## Calculated volume per atom and density across crystals of space group P3m1 that contain carbon

Using the unnamed code with LDA, we calculated the volume per atom and density of 9 crystals of space group P3m1 that contain carbon, and the results are collected in the table. Values of mean atomic mass follow from the formula alone.

```
crystal   volume per atom (Å³)  density (g/cm³)  mean atomic mass (u)
SiC                     10.139             3.28                    20
Ti3V3C4                 10.800             5.30                    34
Ti3Nb3C4                12.237             6.38                    47
SnC                     15.563             6.97                    65
Zr3Nb3C4                13.874             7.19                    60
MoC                     11.443             7.83                    54
Nb4CN3                  10.654             8.29                    53
TaGeC2                  12.719             9.06                    69
Hf3Nb3C4                13.617            10.51                    86
```

- At 15.563 Å³, the volume per atom of SnC is the largest listed. SiC sits at the other end with 10.139 Å³.
- In general, a higher mean atomic mass goes with a larger volume per atom in this table.
- Consider TaGeC2 and Zr3Nb3C4. Although the mean atomic mass of TaGeC2 is higher (69 u against 60 u), its volume per atom is smaller: 12.719 Å³ against 13.874 Å³.
- Also against the trend: Hf3Nb3C4 has a higher mean atomic mass than SnC (86 u vs. 65 u) but a smaller volume per atom (13.617 Å³ vs. 15.563 Å³).